**A table of volumes per atom for crystals of space group P-6m2**

We calculated the volumes per atom of 19 crystals of space group P-6m2 with PBE in VASP, and the results are listed below. The mean atomic mass is not a result of the calculations. It follows directly from the formula.

\begin{tabular}{lrr}
\hline
crystal & mean atomic mass (u) & volume per atom (Å³) \\
\hline
Ba2SrRe & 137.12 & 42.3 \\
Cd2Se3 & 92.35 & 30.0 \\
Sc3Te2 & 78.01 & 25.5 \\
GaAsSe3 & 76.31 & 24.8 \\
Be3Te2S & 52.38 & 22.3 \\
Sn3TeO2 & 85.95 & 21.7 \\
Si3Sb2Te & 75.90 & 21.2 \\
KSiH & 22.73 & 19.4 \\
CaAl4O & 27.33 & 18.3 \\
Al2W3 & 121.10 & 17.7 \\
Ti2Ga3 & 60.98 & 17.4 \\
CoBrO & 51.61 & 17.2 \\
Ga2GeO2 & 48.81 & 16.8 \\
Al4GaRu2 & 54.26 & 16.2 \\
HfSi2B2 & 51.26 & 15.0 \\
MgSc2C2 & 27.65 & 13.9 \\
Si7B & 25.93 & 13.3 \\
Be2SeO2 & 25.80 & 12.7 \\
B6N & 11.27 & 7.6 \\
\hline
\end{tabular}

Looking down the volume per atom column, the largest value belongs to Ba2SrRe (42.3 Å³) and the smallest to B6N (7.6 Å³). As a rule of thumb, the mean atomic mass tends to be higher where the volume per atom is larger. There are exceptions.

Not every crystal fits, though. KSiH has a larger volume per atom than Al4GaRu2 (19.4 Å³ against 16.2 Å³), yet a lower mean atomic mass (22.73 u against 54.26 u). Al2W3 and Ti2Ga3 have nearly the same volume per atom (17.7 Å³ and 17.4 Å³), but their mean atomic mass differs clearly (121.10 u against 60.98 u).